This table gives calculated values of the lattice parameter c, density and volume per atom for 6 crystals with the rutile structure, obtained with r2SCAN+SOC in the unnamed code. The mean atomic mass is obtained from the formula alone and is not an outcome of the calculations.

```
crystal   c (Å)  density (g/cm³)  volume per atom (Å³)  mean atomic mass (u)
SnO2     3.2005            6.903                  12.1                    50
IrO2     3.1620           11.642                  10.7                    75
RuO2     3.1065            7.083                  10.4                    44
Ti2N     3.0223            4.951                  12.3                    37
Si2N     2.9303            1.700                  22.9                    23
Mo2N     2.9148            9.221                  12.4                    69
```

Sorted by density, the crystals fall roughly into the same order by mean atomic mass. A higher density usually comes with a higher mean atomic mass. The tendency does not hold for RuO2 and SnO2. The density of RuO2, 7.083 g/cm³, is higher than that of SnO2, 6.903 g/cm³, but its mean atomic mass, 44 u, is lower than the 50 u of SnO2. Averaged over the 3 crystals that contain oxygen, the density is 8.543 g/cm³, compared with 5.291 g/cm³ for the rest. IrO2 has the highest density in the table (11.642 g/cm³). The lowest density is found for Si2N (1.700 g/cm³).